We report calculated Young's modulus and volume per atom for 8 crystals of four elements. Calculations used PBE in VASP 6.6.1.

| crystal | Young's modulus (GPa) | volume per atom (Å³) |
|---|---|---|
| KNaSb2O6 (R3) | 70 | 15.25 |
| Ca6BiSbN2 (Fm-3m) | 112 | 23.45 |
| Na2LaLuO4 (I-4m2) | 124 | 14.73 |
| Zn4CdTeS4 (R3m) | 67 | 23.11 |
| NaLiSc2Se4 (P4/mmm) | 92 | 21.25 |
| NbInPb2O6 (Amm2) | 64 | 15.12 |
| CaMgRh4O8 (F-43m) | 112 | 12.15 |
| Ga2InAsP2 (Imm2) | 98 | 23.56 |

No correlation between volume per atom and Young's modulus can be identified from these values. The highest Young's modulus is found for Na2LaLuO4, the lowest Young's modulus for NbInPb2O6.